Surface energy and mean nearest-neighbour distance of films with (110) faces

For each of 9 films with (110) faces, the following table gives the surface energy and mean nearest-neighbour distance as calculated with PET-OMat-S in UPET 0.3.1.

| crystal | crystal structure | film | surface energy (J/m²) | mean nearest-neighbour distance (Å) |
|---|---|---|---|---|
| Fe2NiRu(110) | P4/mmm | 6.3 Å | 2.1 | 2.46 |
| AlRu(110) | CsCl type | 6.4 Å | 2.1 | 2.58 |
| MnPtSb(110) | half-Heusler | 4.4 Å | 1.0 | 2.57 |
| Mo(110) | bcc | 8.8 Å | 2.8 | 2.65 |
| ZrTiN2(110) | P4/mmm | 8.9 Å | 1.0 | 2.14 |
| Fe(110) | bcc | 6.0 Å | 2.6 | 2.45 |
| CrCo2Si(110) | Heusler | 4.0 Å | 2.2 | 2.36 |
| Pd2BC2(110) | I4/mmm | 6.1 Å | 0.8 | 1.71 |
| Pb3TeSe2(110) | I4/mmm | 12.5 Å | 0.1 | 2.95 |

Comparing the mean nearest-neighbour distance with the surface energy across the table reveals no systematic trend. The smallest mean nearest-neighbour distance is found for Pd2BC2(110) (1.71 Å), the largest mean nearest-neighbour distance for Pb3TeSe2(110) (2.95 Å).